# Table of effective hole mass, maximum zone-centre phonon frequency without LO shift and birefringence for crystals that contain oxygen

Below are the effective hole mass, maximum zone-centre phonon frequency without LO shift and birefringence of 11 crystals that contain oxygen. All values were calculated with LDA in VASP 6.6.1.

```json
[
  {"crystal": "CeSeO", "structure": "half-Heusler", "hole mass (mₑ)": 1.153, "max. phonon at Γ, no LO shift (cm⁻¹)": 235, "birefringence, extraordinary less ordinary index": 0.00},
  {"crystal": "NaLaO2", "structure": "R-3m", "hole mass (mₑ)": 1.184, "max. phonon at Γ, no LO shift (cm⁻¹)": 425, "birefringence, extraordinary less ordinary index": -0.26},
  {"crystal": "ZrTiO4", "structure": "I-4m2", "hole mass (mₑ)": 2.546, "max. phonon at Γ, no LO shift (cm⁻¹)": 682, "birefringence, extraordinary less ordinary index": -0.16},
  {"crystal": "Ga2O3", "structure": "R-3c", "hole mass (mₑ)": 1.354, "max. phonon at Γ, no LO shift (cm⁻¹)": 693, "birefringence, extraordinary less ordinary index": -0.03},
  {"crystal": "HfTiO4", "structure": "I-4m2", "hole mass (mₑ)": 2.381, "max. phonon at Γ, no LO shift (cm⁻¹)": 704, "birefringence, extraordinary less ordinary index": -0.15},
  {"crystal": "LuAlO3", "structure": "R32", "hole mass (mₑ)": 1.609, "max. phonon at Γ, no LO shift (cm⁻¹)": 711, "birefringence, extraordinary less ordinary index": -0.07},
  {"crystal": "ScAlO3", "structure": "R3c", "hole mass (mₑ)": 1.074, "max. phonon at Γ, no LO shift (cm⁻¹)": 718, "birefringence, extraordinary less ordinary index": -0.06},
  {"crystal": "AlGaO3", "structure": "R32", "hole mass (mₑ)": 1.555, "max. phonon at Γ, no LO shift (cm⁻¹)": 720, "birefringence, extraordinary less ordinary index": -0.03},
  {"crystal": "LaAl2BiO6", "structure": "R32", "hole mass (mₑ)": 1.657, "max. phonon at Γ, no LO shift (cm⁻¹)": 758, "birefringence, extraordinary less ordinary index": 0.03},
  {"crystal": "LaScAl2O6", "structure": "R32", "hole mass (mₑ)": 0.989, "max. phonon at Γ, no LO shift (cm⁻¹)": 783, "birefringence, extraordinary less ordinary index": -0.04},
  {"crystal": "TiO2", "structure": "rutile", "hole mass (mₑ)": 2.723, "max. phonon at Γ, no LO shift (cm⁻¹)": 816, "birefringence, extraordinary less ordinary index": 0.24}
]
```

- We saw no clear link between the effective hole mass and the maximum zone-centre phonon frequency without LO shift of these crystals.
- The mean effective hole mass was 2.550 mₑ for the 3 crystals that contain titanium, against 1.322 mₑ for the rest.
- The smallest effective hole mass in the table belonged to LaScAl2O6 (0.989 mₑ), the largest to TiO2 (2.723 mₑ).